# Table of maximum zone-centre phonon frequency without LO shift and volume per atom for crystals that contain vanadium

Calculated data: maximum zone-centre phonon frequency without LO shift and volume per atom of 8 crystals that contain vanadium. Method: MACE-MPA-0. Program: MACE. Unlike the other columns, the mean atomic mass is derived from the formula.

<table>
<tr><th>crystal</th><th>max. phonon at Γ, no LO shift (cm⁻¹)</th><th>volume per atom (Å³)</th><th>mean atomic mass (u)</th></tr>
<tr><td>Hf4VC5 (I4/mmm)</td><td>714.18</td><td>11.970</td><td>82.5</td></tr>
<tr><td>VAl3O6 (R3)</td><td>674.87</td><td>9.207</td><td>22.8</td></tr>
<tr><td>NbVBC (R3m)</td><td>637.04</td><td>10.617</td><td>41.7</td></tr>
<tr><td>Nb4VC2N3 (P-6m2)</td><td>597.71</td><td>10.818</td><td>48.9</td></tr>
<tr><td>YScV2O6 (P-3m1)</td><td>582.26</td><td>12.381</td><td>33.2</td></tr>
<tr><td>VCoNiSi6 (I4mm)</td><td>385.71</td><td>13.869</td><td>37.5</td></tr>
<tr><td>V3Zn8Pd (P4/mmm)</td><td>244.59</td><td>14.301</td><td>65.2</td></tr>
<tr><td>VPt (Pmma)</td><td>216.54</td><td>14.317</td><td>123.0</td></tr>
</table>

The volume per atom of VPt is 14.317 Å³, the largest here. The volume per atom of VAl3O6 is 9.207 Å³, the smallest here. A larger volume per atom mostly goes with a lower maximum zone-centre phonon frequency without LO shift in this table. An example that breaks the trend is Hf4VC5, whose volume per atom of 11.970 Å³ is larger than the 10.617 Å³ of NbVBC, but whose maximum zone-centre phonon frequency without LO shift of 714.18 cm⁻¹ is higher than the 637.04 cm⁻¹ of NbVBC. The mean volume per atom is 11.135 Å³ over the 3 crystals that contain carbon. Over the others it is 12.815 Å³.